Antimony-doped crystals that contain tellurium: distance to the site's neighbours and maximum gap near the Fermi level

The table below lists the calculated distance to the site's neighbours and maximum gap near the Fermi level of 9 antimony-doped crystals that contain tellurium, obtained with PBE in Quantum ESPRESSO 7.5.

| crystal | crystal structure | defect | mean distance to neighbours (Å) | max. gap near the Fermi level (eV) |
|---|---|---|---|---|
| Pb6Te5Se | C2/m | Sb-doped, cell of 24 atoms | 3.1799 | 0.5 |
| PbTe | rock salt | Sb-doped, cell of 32 atoms | 3.1913 | 0.6 |
| GeSnTeS | R3m | Sb-doped, cell of 28 atoms | 2.6680 | 0.4 |
| Bi2Te3 | – | Sb-doped, sheet, cell of 35 atoms | 3.2272 | 0.8 |
| Zn6Te2SeS3 | P3m1 | Sb-doped, cell of 36 atoms | 2.5741 | 0.5 |
| LaTeF | P4/nmm | Sb-doped, cell of 24 atoms | 3.5055 | 0.3 |
| Mg2BeCd2Te5 | R3m | Sb-doped, cell of 30 atoms | 2.7688 | 1.2 |
| SrTe | rock salt | Sb-doped, cell of 32 atoms | 3.3488 | 1.5 |
| ZnCdTe2 | P-4m2 | Sb-doped, cell of 32 atoms | 3.0164 | 0.7 |

Reading down the column, Sb-doped SrTe has the largest maximum gap near the Fermi level, 1.5 eV, and Sb-doped LaTeF the smallest, 0.3 eV. For this set, knowing distance to the site's neighbours tells us little about maximum gap near the Fermi level.